# Results for crystals that contain magnesium: band gap and volume per atom

For 9 crystals that contain magnesium, the band gap and volume per atom were calculated with PBE in Quantum ESPRESSO. The results follow. Volumes from PBE tend to be slightly larger than measured ones. Densities are correspondingly slightly too low.

| crystal | structure | band gap (eV) | volume per atom (Å³) |
|---|---|---|---|
| BaMg2As2 | P-3m1 | 1.1 | 27.471 |
| Mg7Te2Se2S3 | Imm2 | 1.9 | 27.036 |
| MgPbSe2 | R-3m | 0.8 | 25.365 |
| Mg2ZnCu3 | R-3m | 0.0 | 14.834 |
| MgH4Cl2O2 | C2/m | 5.3 | 13.663 |
| MgCu3 | Cmmm | 0.0 | 13.450 |
| MgCd2Co3O6 | Cm | 0.0 | 13.366 |
| La2MgTiO6 | P4/mmm | 1.9 | 12.240 |
| MgH2 | Pbcn | 3.6 | 10.070 |

Sorting by band gap gives no consistent order in volume per atom. Crystals that contain oxygen, 3 in number, show a mean volume per atom of 13.090 Å³, while the others show 19.704 Å³. At the two ends of the range in volume per atom stand BaMg2As2, with 27.471 Å³, and MgH2, with 10.070 Å³.